For 12 single layers, the table gives the ionisation energy and band gap as calculated with revTPSS. The calculations were run in VASP 6.6.1. Before these calculations, the structures had been relaxed with a different method, r2SCAN.

| crystal | ionisation energy (eV) | band gap (eV) |
|---|---|---|
| Zr4TeSe3S4 | 5.647 | 0.39 |
| Sc4Te3Se3 | 5.501 | 0.57 |
| ZrSeS | 6.001 | 0.72 |
| Zn3CoBr8 | 6.622 | 1.23 |
| AlTe | 5.163 | 2.04 |
| Al2TeSe | 5.355 | 2.06 |
| AlSe | 5.389 | 2.20 |
| CrCl3 | 7.117 | 2.30 |
| CdMoSeO6 | 8.494 | 3.52 |
| Zn3CdBr8 | 7.163 | 3.73 |
| YCl3 | 8.471 | 5.28 |
| CaMg2Cl6 | 8.322 | 5.84 |

The largest band gap in the table belongs to CaMg2Cl6 (5.84 eV), and the smallest to Zr4TeSe3S4 (0.39 eV). Across most of the table, the crystals with a higher ionisation energy are also the ones with a larger band gap. This does not hold for Zr4TeSe3S4 and AlTe. Although Zr4TeSe3S4 has the higher ionisation energy of the two (5.647 eV against 5.163 eV), its band gap is smaller, at 0.39 eV against 2.04 eV. ZrSeS and Al2TeSe also depart from the tendency: the ionisation energy is higher for ZrSeS (6.001 eV) than for Al2TeSe (5.355 eV), whereas the band gap is smaller for ZrSeS (0.72 eV) than for Al2TeSe (2.06 eV). Taken together, the 3 crystals in the table that contain chlorine have a mean band gap of 4.47 eV. For the other crystals, the mean is 1.83 eV.